### Calculated density and formation energy for crystals of space group R3m

Calculated with SevenNet-l3i5+D3(BJ) in SevenNet: density and formation energy of 18 crystals of space group R3m. Mean atomic mass is a property of the formula, not a result of these runs.

```
crystal      density (g/cm³)  mean atomic mass (u)  formation energy (eV/atom)
AlBPN                    3.1                  20.7                       -0.79
InBPN                    5.1                  42.7                       -0.25
Zn4CdSe5                 5.4                  76.9                       -0.63
BaMgTi2O6                4.7                  35.3                       -2.92
ZnCdTeSe                 5.6                  96.1                       -0.49
GaInSe2                  5.3                  85.6                       -0.50
MgHg4O5                  9.0                  90.7                       -0.65
ScAgTe2                  5.9                 102.0                       -0.77
Ga5As3P2                 4.9                  63.5                       -0.35
Mg4Cd3Se3S4              3.8                  57.1                       -1.04
SrZrO3                   5.2                  45.4                       -3.27
GaBPN                    4.5                  31.4                       -0.44
CdI2                     5.7                 122.1                       -0.86
GaAlP2                   3.3                  39.7                       -0.50
GaSe                     5.0                  74.3                       -0.56
Mg2AsI                   3.5                  62.6                       -0.74
KNbS3                    3.3                  45.6                       -1.06
Al3In2P5                 3.5                  46.5                       -0.40
```

The table shows a tendency: a higher density goes mostly with a higher mean atomic mass. The tendency does not always hold. For InBPN, the density is higher than for Mg2AsI (5.1 g/cm³ against 3.5 g/cm³), and still its mean atomic mass is lower (42.7 u against 62.6 u). Mg2AsI is less dense than InBPN even though its atoms are heavier. They take up more room: 29.64 Å³ per atom against 13.96 Å³. Density is mean atomic mass over volume per atom, so this accounts for the difference. 9.0 g/cm³ for MgHg4O5 is the highest density listed. The lowest is 3.1 g/cm³, for AlBPN.